# Calculated lattice parameter a and density: crystals of space group Pn-3m that contain sulfur

The table below collects the lattice parameter a and density for 6 crystals of space group Pn-3m that contain sulfur, computed with PBE in VASP 6.6.1. Measured volumes are usually a little smaller than those from PBE, so its densities are slightly too low.

\begin{tabular}{lrr}
\hline
crystal & a (Å) & density (g/cm³) \\
\hline
RuS2 & 5.04 & 4.281 \\
Sb2S & 5.93 & 4.379 \\
Cd2S & 5.94 & 4.056 \\
Au2S & 5.32 & 9.372 \\
TeS2 & 5.77 & 3.316 \\
V2S & 5.03 & 3.494 \\
\hline
\end{tabular}

Of all the crystals here, Cd2S gives the largest lattice parameter a, 5.94 Å, and V2S the smallest lattice parameter a, 5.03 Å. There is no obvious connection in this table between the lattice parameter a of a crystal and its density.